The table below lists the minimum direct gap, mean nearest-neighbour distance and energy above the bulk of 7 single layers, all calculated with vdW-DF-cx in VASP.

```json
[
  {"crystal": "SnSe2", "minimum direct gap (eV)": 1.10, "mean nearest-neighbour distance (Å)": 2.72, "energy above the bulk (J/m²)": 0.322},
  {"crystal": "BN", "minimum direct gap (eV)": 4.70, "mean nearest-neighbour distance (Å)": 1.45, "energy above the bulk (J/m²)": 0.392},
  {"crystal": "GeSb2Te4", "minimum direct gap (eV)": 0.56, "mean nearest-neighbour distance (Å)": 2.97, "energy above the bulk (J/m²)": 0.442},
  {"crystal": "GeSb2Te3S", "minimum direct gap (eV)": 0.44, "mean nearest-neighbour distance (Å)": 2.87, "energy above the bulk (J/m²)": 0.502},
  {"crystal": "WS2", "minimum direct gap (eV)": 1.95, "mean nearest-neighbour distance (Å)": 2.41, "energy above the bulk (J/m²)": 0.383},
  {"crystal": "InSbSe3", "minimum direct gap (eV)": 1.27, "mean nearest-neighbour distance (Å)": 2.77, "energy above the bulk (J/m²)": 0.348},
  {"crystal": "ZrNCl", "minimum direct gap (eV)": 2.13, "mean nearest-neighbour distance (Å)": 2.33, "energy above the bulk (J/m²)": 0.247}
]
```

Moving to entries with a larger mean nearest-neighbour distance, one usually finds that the minimum direct gap is smaller. One deviation concerns GeSb2Te4 and GeSb2Te3S, where the mean nearest-neighbour distance is larger for GeSb2Te4 (2.97 Å, compared with 2.87 Å for GeSb2Te3S) but the minimum direct gap of GeSb2Te4 (0.56 eV) is larger than that of GeSb2Te3S (0.44 eV). At the upper end of the range of minimum direct gap lies BN with 4.70 eV, and at the lower end GeSb2Te3S with 0.44 eV. The 3 crystals that contain antimony have a mean minimum direct gap of 0.76 eV, compared with 2.47 eV for the rest.